Overview of effective hole masses in crystals of 5 elements

For 7 crystals of 5 elements, we calculated the effective hole masses with WC in GPAW, and the results are collected below. The mean atomic mass is not a calculated result. It follows directly from the chemical formula.

```
crystal	mean atomic mass (u)	hole mass (mₑ)
Ba2NaLiPd2H6 (P-3m1)	44	0.53
CaAlInTe2S2 (C2)	72	0.44
ZnAlInTe2S2 (C2)	75	0.29
AlInHgTe2S2 (C2)	95	0.24
Al3Ga3Sb2As3P (P31m)	66	0.18
AlGaIn2AsP3 (Amm2)	62	0.16
Al2Ga2SbAs2P (Aem2)	62	0.16
```

There is no clear trend linking the mean atomic mass to the effective hole mass in this set. Averaged over the 3 entries that contain gallium, the effective hole mass comes to 0.17 mₑ, against 0.38 mₑ for the remaining crystals.